The table lists the density of states near the Fermi level and density of 9 crystals of three elements, calculated with LDA in VASP 6.6.1.

```
crystal	DOS within 0.2 eV of the Fermi level (states/eV per atom)	density (g/cm³)
NbVCo6 (P4/mmm)	0.9	9.66
HfRhGe (P-62m)	0.7	12.44
AgSnF6 (P-1)	0.6	5.29
Li6ZnCd (R-3m)	0.4	2.87
Al4CuPt3 (R3)	0.2	11.27
Sc2AlAs3 (P-6m2)	0.2	4.91
Hf2CN (Pmmn)	0.2	13.73
ZnGeH6 (R-3)	0.1	3.00
CdGeN2 (P3m1)	0.1	6.68
```

There is no evident relation between density of states near the Fermi level and density in these data.